## Calculated bulk modulus and volume per atom for crystals that contain barium

Calculations with SevenNet-l3i5 in SevenNet 0.13.0 supplied the bulk modulus and volume per atom shown for the 18 crystals that contain barium in this table.

```
crystal           structure  bulk modulus (GPa)  volume per atom (Å³)
Ba2NbRuO6             Fm-3m                 166                13.898
BaCaHf2O6            P4/mmm                 162                14.325
Ba4ZrHf2SnO12        I4/mmm                 152                14.926
Ba3Zr2HfO9           P4/mmm                 152                15.225
BaSrZr2O6             Fm-3m                 151                15.103
BaSrHf2O6            Pmc2_1                 150                14.447
BaSrScTaO6            F-43m                 149                14.023
BaSrZr2O6            Pmn2_1                 143                14.880
Ba4TiNbSn2O12        I4/mmm                 129                14.382
BaZr2PbO6              Pmm2                 125                15.367
BaSrPb2O6            P4/mmm                 107                16.171
Ba2PbBiO6              C2/m                 103                16.875
BaCuRuAs2             I-4m2                  64                21.150
Ba2CoNiSe4             P4mm                  47                24.706
BaSrCuP2             Cmc2_1                  40                27.288
BaMgGe         half-Heusler                  39                33.083
Ba5SrGaBiO2            Pmm2                  30                33.266
Ba4Mg2P3Cl3            C2/m                  27                31.711
```

No crystal here exceeds Ba2NbRuO6 in bulk modulus, and none falls below Ba4Mg2P3Cl3, whose value of 27 GPa compares with 166 GPa for Ba2NbRuO6. There is a broad tendency for the volume per atom to move opposite to the bulk modulus, so that a higher bulk modulus mostly comes with a smaller volume per atom. Among the crystals that break the pattern are Ba3Zr2HfO9 and Ba4TiNbSn2O12, where a higher bulk modulus for Ba3Zr2HfO9 (152 GPa against 129 GPa) goes with a larger volume per atom (15.225 Å³ against 14.382 Å³).